Calculated distance to the site's neighbours and change in volume per atom of gold-doped crystals

Listed here are 10 gold-doped crystals together with their distance to the site's neighbours and change in volume per atom, each calculated with PBEsol in Quantum ESPRESSO.

```
crystal,crystal structure,defect,mean distance to neighbours (Å),change in volume (%)
Ga2Pt,antifluorite,"Au-doped, cell of 24 atoms",2.627,0.791
PtRhW6,P4/mmm,"Au-doped, cell of 32 atoms",2.807,0.254
Co3IrSi3Ge,R3,"Au-doped, cell of 32 atoms",2.648,1.120
PdAs2,Pa-3,"Au-doped, cell of 24 atoms",2.567,1.117
PtIr,Pmmn,"Au-doped, cell of 32 atoms",2.770,0.400
HgTe,zinc blende,"Au-doped, cell of 32 atoms",2.701,-1.165
Cd,hcp,"Au-doped, cell of 36 atoms",3.042,-1.100
PbS,rock salt,"Au-doped, cell of 32 atoms",2.955,-0.477
Cd2TeSe,R3m,"Au-doped, cell of 28 atoms",2.656,-1.024
FeCo,CsCl type,"Au-doped, cell of 32 atoms",2.541,2.113
```

Au-doped Cd shows the largest distance to the site's neighbours, 3.042 Å, whereas Au-doped FeCo shows the smallest, 2.541 Å. A larger change in volume per atom generally goes together with a smaller distance to the site's neighbours in this table. Au-doped PbS and Au-doped HgTe run against this tendency. Au-doped PbS has the larger change in volume per atom of the two (-0.477 % against -1.165 %), yet its distance to the site's neighbours is larger (2.955 Å against 2.701 Å). The comparison of Au-doped PtRhW6 with Au-doped Cd2TeSe gives one more exception. Au-doped PtRhW6 has the larger change in volume per atom (0.254 %, against -1.024 % for Au-doped Cd2TeSe), while its distance to the site's neighbours of 2.807 Å is nonetheless larger than the 2.656 Å found for Au-doped Cd2TeSe.